The degree of spin polarisation near the Fermi level, density of states near the Fermi level, Fermi velocity and net spin moment per atom of crystals of three elements

This table collects the degree of spin polarisation near the Fermi level, density of states near the Fermi level, Fermi velocity and net spin moment per atom of 14 crystals of three elements. Each value was calculated in GPAW with LDA. All calculations start from structures relaxed beforehand with PBEsol.

| crystal | structure | degree of spin polarisation (%) | DOS within 0.2 eV of the Fermi level (states/eV per atom) | mean Fermi velocity (×10⁵ m/s) | net moment per atom (μB) |
|---|---|---|---|---|---|
| MnAlCo2 | Heusler | 88.57 | 0.53 | 1.5 | 1.002 |
| MnZnTe2 | P-6m2 | 16.12 | 0.55 | 2.4 | 1.170 |
| TaCrN2 | I4mm | 28.98 | 0.74 | 3.0 | 0.317 |
| Fe2SeO | R-3m | 51.60 | 0.89 | 2.3 | 1.500 |
| FePd2Pt | Pmmm | 27.81 | 1.01 | 3.1 | 0.961 |
| FeCo2Pd | Pmmm | 56.93 | 1.03 | 2.8 | 1.545 |
| FeCo2Ni | P4/mmm | 38.00 | 1.05 | 3.0 | 1.521 |
| TiCo2Ni | P4/mmm | 23.85 | 1.14 | 2.2 | 0.330 |
| GaFe2Co | Heusler | 66.22 | 1.15 | 2.3 | 1.296 |
| Fe2CoPd | P-6m2 | 55.61 | 1.18 | 2.3 | 1.760 |
| CoNiPd2 | P3m1 | 67.51 | 1.25 | 2.8 | 0.772 |
| CoNi2Pt | Pmmm | 62.18 | 1.25 | 2.6 | 0.805 |
| Co2PtRh | P2/m | 54.74 | 1.53 | 2.2 | 1.107 |
| CoNi2Rh | Heusler | 40.93 | 1.83 | 1.9 | 0.814 |

With 1.760 μB, the net spin moment per atom of Fe2CoPd is the largest in the table. That of TaCrN2, 0.317 μB, is the smallest. Here the net spin moment per atom varies without clear regard to the degree of spin polarisation near the Fermi level. Although the degree of spin polarisation near the Fermi level of Fe2CoPd (55.61 %) is close to that of Co2PtRh (54.74 %), their net spin moment per atom differs clearly: 1.760 μB against 1.107 μB. Averaged over the 6 crystals that contain iron, the net spin moment per atom is 1.430 μB. For the remaining crystals the mean is 0.790 μB.